# Calculated band gaps of crystals of space group P-43m that contain phosphorus

Below are 6 crystals of space group P-43m that contain phosphorus with their band gaps. The values come from calculations with PBE0, run in PySCF 2.15.1. The structures were not relaxed with the method used here. They were relaxed with PBE first. The mean atomic mass is not a calculated result. It follows from the formula.

| crystal | mean atomic mass (u) | band gap (eV) |
|---|---|---|
| GaB3P4 | 28.3 | 2.0 |
| Ga4PN3 | 44.0 | 1.3 |
| AlB3P4 | 22.9 | 2.6 |
| InB3P4 | 33.9 | 1.4 |
| B4PN3 | 14.5 | 3.6 |
| In4AsP3 | 78.4 | 1.4 |

Most pairs of crystals follow one pattern. The one with the higher mean atomic mass has the smaller band gap. Not every pair fits. For In4AsP3 the mean atomic mass is 78.4 u, for Ga4PN3 it is 44.0 u, so In4AsP3 has the higher mean atomic mass. Its band gap, 1.4 eV, is still larger than that of Ga4PN3, 1.3 eV. B4PN3 has the largest band gap in the table, 3.6 eV. Ga4PN3 has the smallest band gap, 1.3 eV. Going down the group in AlB3P4 2.6 eV, GaB3P4 2.0 eV, InB3P4 1.4 eV, the band gap falls at each step.